Computed density of states near the Fermi level and defect formation energy of point defects in crystals that contain barium

For 18 point defects in crystals that contain barium I computed density of states near the Fermi level and defect formation energy at the PBEsol level in VASP 6.6.1. The table gives the values.

| crystal | crystal structure | defect | DOS within 0.4 eV of the Fermi level (states/eV per atom) | defect formation energy (eV) |
|---|---|---|---|---|
| KBaNa4 | P-6m2 | Na-on-K antisite, cell of 36 atoms | 0.75 | 0.05 |
| Rb2K3Ba3 | Pmma | Ba-on-K antisite (next to 3 Ba, 7 K and 4 Rb), cell of 32 atoms | 1.24 | 0.27 |
| BaSrSi4 | P2/m | Si vacancy (site 1 of 2), cell of 23 atoms | 0.38 | 0.97 |
| BaCd2Sb2 | P-3m1 | Cd interstitial, cell of 31 atoms | 0.13 | 0.97 |
| Ba6NaLiN2 | P-6m2 | Ba interstitial, cell of 31 atoms | 0.85 | 1.05 |
| BaAlAgH6 | F-43m | Al interstitial, cell of 37 atoms | 0.07 | 1.18 |
| BaPtAs | P2_13 | Pt vacancy, cell of 23 atoms | 0.45 | 1.44 |
| Ba4Mg2In2Si3Ge | Fmm2 | In vacancy, cell of 23 atoms | 0.51 | 1.60 |
| Ba2LaTlCu2O7 | Pmm2 | Cu vacancy, cell of 25 atoms | 0.32 | 1.70 |
| BaCu4As2 | R-3m | As vacancy, cell of 27 atoms | 0.33 | 1.94 |
| BaAl9FeNi | P-6m2 | Al interstitial, cell of 25 atoms | 0.29 | 2.24 |
| BaRh2AsP | I4mm | Ba vacancy, cell of 24 atoms | 0.53 | 2.52 |
| BaTi2Sb2S | P4/mmm | Ba vacancy, cell of 23 atoms | 0.92 | 2.86 |
| BaPtSi3 | I4mm | Pt vacancy, cell of 24 atoms | 0.33 | 3.47 |
| BaTa3O6 | R3m | O vacancy, cell of 29 atoms | 0.39 | 5.50 |
| BaTi2As2O | P4/mmm | O vacancy, cell of 23 atoms | 0.66 | 5.74 |
| Ba3Ti2TaO9 | P4/mmm | O vacancy (site 2 of 4), cell of 29 atoms | 0.27 | 6.32 |
| Ba2ZrTaO6 | P4/mmm | O vacancy (next to 2 Zr), cell of 29 atoms | 0.25 | 6.65 |

In this table, knowing the density of states near the Fermi level of a crystal tells me little about its defect formation energy. The largest value of density of states near the Fermi level in this set, 1.24 states/eV per atom, is that of the Ba-on-K antisite in Rb2K3Ba3. The smallest, 0.07 states/eV per atom, is that of the Al interstitial in BaAlAgH6. The defects are neutral, and their energies are for atoms exchanged with the pure elements.